## Point defects in crystals that contain silicon: distance to the site's neighbours, density of states near the Fermi level and change in volume per atom

The table lists the distance to the site's neighbours, density of states near the Fermi level and change in volume per atom of 11 point defects in crystals that contain silicon, calculated with r2SCAN in the unnamed plane-wave code.

\begin{tabular}{lrrrrr}
\hline
crystal & crystal structure & defect & mean distance to neighbours (Å) & DOS within 0.4 eV of the Fermi level (states/eV per atom) & change in volume (\%) \\
\hline
Si2Sn & C2/m & 25\% As & 2.62 & 0.2 & -2.91 \\
Si3Sn2 & R-3m & P-doped, cell of 30 atoms & 2.49 & 0.2 & -2.15 \\
BaSi2 & P6/mmm & Ca-doped, cell of 36 atoms & 3.41 & 0.5 & -1.34 \\
Hf3Si2 & P4/mbm & 2.78\% Nb & 2.73 & 0.6 & -0.42 \\
TiNiSi2 & Pmmm & Fe-doped, cell of 32 atoms & 2.58 & 0.5 & 0.24 \\
La2FeCoSi2 & P-4m2 & Ga-doped, cell of 24 atoms & 2.42 & 0.6 & 0.51 \\
Mo3Si5Ge & Fmm2 & Al-doped, cell of 27 atoms & 2.66 & 0.2 & 0.56 \\
Si11Pb & P3m1 & Al-doped, cell of 48 atoms & 2.42 & 0.1 & 0.65 \\
NbSi2 & P6\_422 & Zr-doped, cell of 27 atoms & 2.75 & 0.3 & 1.40 \\
VSiC2 & P3m1 & 12.5\% Bi & 2.30 & 0.4 & 3.79 \\
Si4GeSn3 & P2 & 12.5\% Bi & 2.76 & 0.2 & 5.66 \\
\hline
\end{tabular}

No clear relation between change in volume per atom and density of states near the Fermi level is apparent in this set. The change in volume per atom of Si4GeSn3 with 12.5% Bi, 5.66 %, is the maximum of the set. The minimum, −2.91 %, belongs to Si2Sn with 25% As.